Calculated volume per atom and density for crystals of space group R3m

We calculated volume per atom and density for 10 crystals of space group R3m. The runs used r2SCAN+D3(BJ) in GPAW 26.7.0. Results are in the table.

| crystal | volume per atom (Å³) | density (g/cm³) |
|---|---|---|
| BiSbTe3 | 33.7 | 7.03 |
| Cd2AsBr | 30.5 | 5.17 |
| Mg2SbI | 35.4 | 3.48 |
| GaAgTeSe | 25.3 | 6.30 |
| GaTlTeSe | 29.9 | 6.67 |
| AlGaSbAs | 25.4 | 4.79 |
| InSbTe2Se | 29.9 | 6.34 |
| In2TeSe | 32.3 | 5.61 |
| GaInSeS | 25.3 | 4.85 |
| AlGa3AsP3 | 20.9 | 4.02 |

The volume per atom ranges from 20.9 Å³ for AlGa3AsP3 to 35.4 Å³ for Mg2SbI. No clear link between the volume per atom and the density appears in these results. Density is the mean atomic mass divided by the volume per atom. With mass in u and volume in Å³, multiply by 1.6605 to get g/cm³. The 5 crystals that contain gallium have a mean volume per atom of 25.4 Å³. The others average 32.4 Å³.

Caveat: a calculated result does not mean the crystal can be made. Some of these crystals exist only on paper.